### Change in volume per atom and substitution energy for a set of point defects in crystals that contain sulfur

PET-OMat-S calculations performed in UPET provide the change in volume per atom and substitution energy of the 10 point defects in crystals that contain sulfur collected here.

<table>
<tr><th>crystal</th><th>crystal structure</th><th>defect</th><th>change in volume (%)</th><th>substitution energy (eV)</th></tr>
<tr><td>CaS</td><td>R-3m</td><td>As-doped, +1.2% biaxial strain in the (111) plane, cell of 32 atoms</td><td>0.74</td><td>3.0</td></tr>
<tr><td>ReMoTe2S2</td><td>Imm2</td><td>Bi-doped, cell of 24 atoms</td><td>8.66</td><td>2.6</td></tr>
<tr><td>AlMo4S8</td><td>F-43m</td><td>Sb-doped, cell of 26 atoms</td><td>1.33</td><td>2.5</td></tr>
<tr><td>MnS</td><td>R-3m</td><td>Sb-doped, cell of 28 atoms</td><td>10.04</td><td>2.0</td></tr>
<tr><td>Zn2CdS3</td><td>P3m1</td><td>Cu-doped, cell of 36 atoms</td><td>-0.45</td><td>1.6</td></tr>
<tr><td>ZnCdSeS</td><td>Pmm2</td><td>Ag-doped, cell of 32 atoms</td><td>-0.45</td><td>1.3</td></tr>
<tr><td>Ir2SbAsS2</td><td>P2_1</td><td>Te-doped, cell of 24 atoms</td><td>0.15</td><td>0.5</td></tr>
<tr><td>Co3S4</td><td>Fd-3m</td><td>Zn-doped, cell of 28 atoms</td><td>2.98</td><td>-0.2</td></tr>
<tr><td>Cd4TeSeS2</td><td>Pmm2</td><td>Cl-doped, cell of 32 atoms</td><td>0.65</td><td>-0.3</td></tr>
<tr><td>Pb4TeSeS2</td><td>R3m</td><td>Br-doped, cell of 32 atoms</td><td>1.39</td><td>-0.3</td></tr>
</table>

Within this set, the substitution energy gives no useful indication of the change in volume per atom. The mean substitution energy is 0.2 eV for the 3 crystals that contain selenium and 1.7 eV for all other crystals in the table.